## Calculated mean nearest-neighbour distance and surface energy for films with (100) faces

The table gives mean nearest-neighbour distance and surface energy of 17 films with (100) faces. These are calculated values, obtained with LDA in CP2K 2026.2.

```
crystal         crystal structure    film  mean nearest-neighbour distance (Å)  surface energy (J/m²)
NiGe(100)                    Pnma   5.3 Å                                 2.30                    2.0
CoNi2Si6(100)                Immm   5.6 Å                                 2.28                    1.9
CoNiSi4(100)               P4/nmm   7.5 Å                                 2.27                    1.9
TiAl2Cu(100)               Pmn2_1   6.2 Å                                 2.53                    1.8
TiNiSi2(100)               Pmn2_1   5.7 Å                                 2.37                    1.8
CaCo2P2(100)               I4/mmm   5.7 Å                                 2.26                    1.7
Ti5VN6(100)                  C2/m  18.8 Å                                 2.03                    1.6
Al2Ni(100)                   C2/m  12.8 Å                                 2.44                    1.3
ZrO2(100)                P4_2/nmc   3.6 Å                                 1.97                    1.2
TiSiO4(100)                  Cmmm  15.6 Å                                 1.78                    1.1
CuAg2Sn(100)               Pmn2_1   6.9 Å                                 2.76                    1.0
La3Pb7(100)                  Cmmm   9.5 Å                                 3.20                    0.8
CaGeBP(100)                P4/nmm   4.0 Å                                 2.12                    0.8
AlGaO3(100)                  C2/m  11.8 Å                                 1.79                    0.7
In3SbAsP(100)                Imm2   6.5 Å                                 2.61                    0.6
Ga2BSb2As(100)               Imm2   4.0 Å                                 2.21                    0.5
CaZnBiF(100)               P4/nmm   4.2 Å                                 2.40                    0.5
```

Mean surface energy: 1.8 J/m² for the 5 crystals that contain nickel, 1.0 J/m² for the rest. In this table the surface energy and the mean nearest-neighbour distance show no clear relation.